Calculated values of the mean nearest-neighbour distance and surface energy are reported for 8 films that contain tin. All calculations were performed with the unnamed code at the PBEsol level.

| crystal | crystal structure | film | mean nearest-neighbour distance (Å) | surface energy (J/m²) |
|---|---|---|---|---|
| Au5Sn(10-10) | R32 | 7.4 Å | 2.74 | 0.98 |
| SnO2(101) | rutile | 13.3 Å | 2.04 | 1.57 |
| SnPb4TeSe4(010) | R3m | 6.5 Å | 2.77 | 0.49 |
| SrSnO3(001) | Pnma | 11.4 Å | 2.12 | 1.27 |
| NiCuAgSn(010) | P2_1/m | 8.6 Å | 2.59 | 1.11 |
| Nb8Sn(110) | I4/mmm | 13.9 Å | 2.78 | 2.72 |
| Ni3Sn(10-10) | P6_3/mmc | 13.6 Å | 2.49 | 1.59 |
| CdSn3Se4(10-10) | R-3m | 6.0 Å | 2.68 | 0.38 |

With 2.78 Å, the mean nearest-neighbour distance of Nb8Sn(110) is the largest in the set. The smallest mean nearest-neighbour distance, 2.04 Å, is calculated for SnO2(101). Within this table, the surface energy shows no systematic dependence on the mean nearest-neighbour distance. SnPb4TeSe4(010) and Nb8Sn(110) have nearly the same mean nearest-neighbour distance (2.77 Å and 2.78 Å) but clearly different surface energies (0.49 J/m² and 2.72 J/m²).